Comparing basal-plane product of resistivity and mean free path, c-axis Drude plasma energy and volume per atom across crystals of space group I4mm

For this part of the report we calculated the basal-plane product of resistivity and mean free path, c-axis Drude plasma energy and volume per atom of 6 crystals of space group I4mm using PBE in VASP, and the results are collected in the table. Unlike the other columns, the mean atomic mass is taken from the formula and not from the calculations.

```
crystal   basal-plane product of resistivity and mean free path (×10⁻¹⁶ Ω m²)  c-axis Drude plasma energy (eV)  mean atomic mass (u)  volume per atom (Å³)
TaWMo                                                                   9.188                            6.271                   154                16.548
FeCoPd                                                                  9.405                            5.314                    74                12.953
Zr2HfCN2                                                                8.797                            4.528                    67                12.293
TiNb2CN2                                                                5.461                            3.341                    46                10.616
SnP                                                                     8.976                            2.941                    75                22.727
MoSiGe                                                                 63.271                            2.476                    66                14.480
```

SnP comes out with the largest volume per atom in the table, 22.727 Å³, while TiNb2CN2 has the smallest, 10.616 Å³. Crystals with a larger volume per atom mostly also have a higher mean atomic mass. SnP and TaWMo depart from this pattern. The volume per atom is larger for SnP (22.727 Å³) than for TaWMo (16.548 Å³), yet the mean atomic mass of SnP, at 75 u, is lower than the 154 u found for TaWMo.